Formation energy, volume per atom and density of crystals of four elements

Calculations with MACE-MPA-0 in MACE 0.3.16 were performed for 14 crystals of four elements, and the resulting formation energy, volume per atom and density are collected in the table below. The mean atomic mass is determined by the formula alone and does not come from the calculations.

| crystal | structure | formation energy (eV/atom) | mean atomic mass (u) | volume per atom (Å³) | density (g/cm³) |
|---|---|---|---|---|---|
| Ca2ZnCdO4 | P-42m | -2.13 | 40 | 16.252 | 4.1 |
| TiNbCN | Pmm2 | -0.69 | 42 | 10.867 | 6.4 |
| ScGa2InN4 | Cmmm | -0.36 | 44 | 11.216 | 6.6 |
| BaCa3Zn2N4 | Amm2 | -0.59 | 44 | 18.307 | 4.0 |
| Si5GeSn2C2 | Cm | 0.27 | 47 | 18.791 | 4.2 |
| Sr2TiTaO6 | I4/m | -3.20 | 50 | 12.857 | 6.5 |
| SrCaCd2O4 | P4/mmm | -1.86 | 52 | 15.435 | 5.6 |
| NbMoCN | R3m | -0.46 | 54 | 10.731 | 8.3 |
| ZnCd3Sn2O8 | Pm | -1.49 | 55 | 12.754 | 7.1 |
| CoNi2PtSi4 | Pm | -0.56 | 60 | 12.798 | 7.8 |
| ScInCdSe4 | P222 | -0.88 | 84 | 30.719 | 4.5 |
| SrHgPCl | Pmm2 | -1.02 | 89 | 30.199 | 4.9 |
| LiPbIO | C2/m | -1.34 | 89 | 26.979 | 5.5 |
| K2La2BiSb | Pmm2 | -0.47 | 114 | 36.391 | 5.2 |

As a rule, the crystals with the higher density are those with the smaller volume per atom. K2La2BiSb and BaCa3Zn2N4 run against this tendency. Although K2La2BiSb has the higher density (5.2 g/cm³, compared with 4.0 g/cm³ for BaCa3Zn2N4), its volume per atom of 36.391 Å³ is larger than the 18.307 Å³ of BaCa3Zn2N4. K2La2BiSb is the denser of the two although its volume per atom is larger. This is explained by the heavier atoms of K2La2BiSb, with a mean atomic mass of 114 u against 44 u for BaCa3Zn2N4. Since density is the mean atomic mass divided by the volume per atom, the larger mass outweighs the larger volume.